**Calculated elastic constant C12 and minimum direct gap of crystals of space group P3m1**

Here I collect 7 crystals of space group P3m1 together with their elastic constant C12 and minimum direct gap. All values come from my own PBEsol+D3(BJ) calculations in SIESTA 5.4.2.

| crystal | C12 (GPa) | minimum direct gap (eV) |
|---|---|---|
| Ga2AsP | 51.7 | 0.98 |
| InAlN2 | 109.9 | 1.05 |
| AlGa2As3 | 46.6 | 0.95 |
| AlInAs2 | 49.8 | 0.71 |
| Ga3As2P | 46.4 | 0.97 |
| Cd2HgTe3 | 41.3 | 0.41 |
| AlInP2 | 57.0 | 1.72 |

- Where the minimum direct gap is larger, the elastic constant C12 is mostly higher as well.
- Not every pair fits. For Ga3As2P and AlInAs2 the minimum direct gap is 0.97 eV and 0.71 eV, the elastic constant C12 46.4 GPa and 49.8 GPa, so Ga3As2P has the lower elastic constant C12 in spite of its larger minimum direct gap.
- If we sort the table by minimum direct gap, Cd2HgTe3 comes at one end with 0.41 eV and AlInP2 at the other with 1.72 eV.